Computed band gap and electron affinity across films that contain nitrogen

For 9 films that contain nitrogen, band gap and electron affinity were computed with VASP 6.6.1 at the PBE level and are collected below.

```
crystal,crystal structure,film,band gap (eV),electron affinity (eV)
NaNO2(010),Imm2,8.2 Å,1.79,4.431
GaAl3N4(010),Cm,4.7 Å,1.75,3.651
AlGa2P2N(010),Cm,3.7 Å,2.19,3.581
HfAlN2F(11-20),P-6m2,11.6 Å,0.58,3.481
Sc2InN3(110),I4/mmm,4.6 Å,0.86,3.142
ScAl6In2N9(11-20),–,"10 Å, Sc at the surface",1.51,2.972
AlN(11-20),–,"8 Å, Al at the surface",2.69,2.955
BN(11-20),wurtzite,12.8 Å,4.03,2.678
Li2HfN2(10-11),P-3m1,7.5 Å,0.95,2.370
```

Within this table, band gap gives little indication of electron affinity.